The numbers below are calculated, not measured. They give density, formation energy and volume per atom for 17 crystals that contain selenium, from MACE-MPA-0+D3(BJ) runs in MACE. The mean atomic mass isn't a calculated result. It follows from the formula.

| crystal | structure | density (g/cm³) | formation energy (eV/atom) | mean atomic mass (u) | volume per atom (Å³) |
|---|---|---|---|---|---|
| CdSeO4 | Pmn2_1 | 5.167 | −1.0691 | 42.56 | 13.7 |
| RbNaSeO4 | P-3m1 | 3.655 | −1.5546 | 35.92 | 16.3 |
| Mo3SeS5 | Cm | 5.408 | −0.9451 | 58.57 | 18.0 |
| W2MoSe3S3 | Cm | 7.730 | −0.7919 | 88.52 | 19.0 |
| W2Se3S | Cm | 8.880 | −0.6746 | 106.11 | 19.8 |
| ZnBe3Te2SeS | Cm | 4.743 | −0.5300 | 57.33 | 20.1 |
| Ga2SeS2 | Imm2 | 4.140 | −0.7079 | 56.51 | 22.7 |
| Zr2Hf3Se7S3 | P3m1 | 6.435 | −1.4580 | 91.13 | 23.5 |
| Sn3Se4S2 | Cm | 5.537 | −0.4532 | 81.79 | 24.5 |
| Sc2GaInSe6 | P-6m2 | 4.932 | −0.9582 | 74.83 | 25.2 |
| AuSbP2Se6 | C2 | 5.538 | −0.0915 | 85.45 | 25.6 |
| HfTiSe4 | I4_1/amd | 5.809 | −0.8587 | 90.37 | 25.8 |
| ScSb3Te2Se4 | R3m | 5.984 | −0.5935 | 98.13 | 27.2 |
| GaInSe2 | Pmn2_1 | 5.210 | −0.5453 | 85.62 | 27.3 |
| GeSnBi4Se8 | Cm | 7.210 | −0.4087 | 118.50 | 27.3 |
| Bi5Sb3Se12 | Pm | 7.066 | −0.3788 | 117.89 | 27.7 |
| In2Se3 | P6_1 | 5.447 | −0.5311 | 93.31 | 28.4 |

The volume per atom ranges from 13.7 Å³ for CdSeO4 to 28.4 Å³ for In2Se3. There is a rough trend. A larger volume per atom mostly comes with a higher mean atomic mass.

AuSbP2Se6 and W2Se3S go against this. AuSbP2Se6 has the larger volume per atom of the two (25.6 Å³ against 19.8 Å³), but its mean atomic mass is lower: 85.45 u against 106.11 u. A similar volume per atom doesn't mean a similar mean atomic mass. W2Se3S has 19.8 Å³ and ZnBe3Te2SeS has 20.1 Å³, yet their mean atomic masses are 106.11 u and 57.33 u. I split the table. The 3 crystals that contain indium average 27.0 Å³ in volume per atom. The remaining ones average 22.2 Å³.